The table below lists the formation energy and volume per atom of 14 crystals that contain aluminium, all calculated with PBEsol in VASP.

| crystal | structure | formation energy (eV/atom) | volume per atom (Å³) |
|---|---|---|---|
| AlInBSb3 | Cc | 0.18 | 26.5 |
| AlGa7Sb3As5 | Cm | -0.22 | 24.9 |
| BaSrAl8 | P4/nmm | -0.23 | 22.4 |
| AlGaFePd | P4mm | -0.54 | 12.7 |
| ScAlGaInN4 | Imma | -0.80 | 10.4 |
| Al5As2P2N | R3m | -0.47 | 19.2 |
| Al6Sb2As3P | C2 | -0.31 | 24.5 |
| HfAlC2 | P-6m2 | 0.00 | 13.1 |
| TiAlCu6 | Pmm2 | -0.13 | 12.2 |
| TiAl2Ru | Heusler | -0.45 | 14.3 |
| AlAgCl4 | P-42c | -1.20 | 28.8 |
| TiTa2Al8W | Imm2 | -0.21 | 15.5 |
| Al7Cu | P-6m2 | 0.01 | 15.6 |
| Al2NiCu4Ag | Pm | -0.18 | 12.5 |

Sorting the crystals by formation energy gives no clear ordering of the volume per atom. At one end of the range sits AlInBSb3, whose formation energy is 0.18 eV/atom, and at the other end sits AlAgCl4, with -1.20 eV/atom.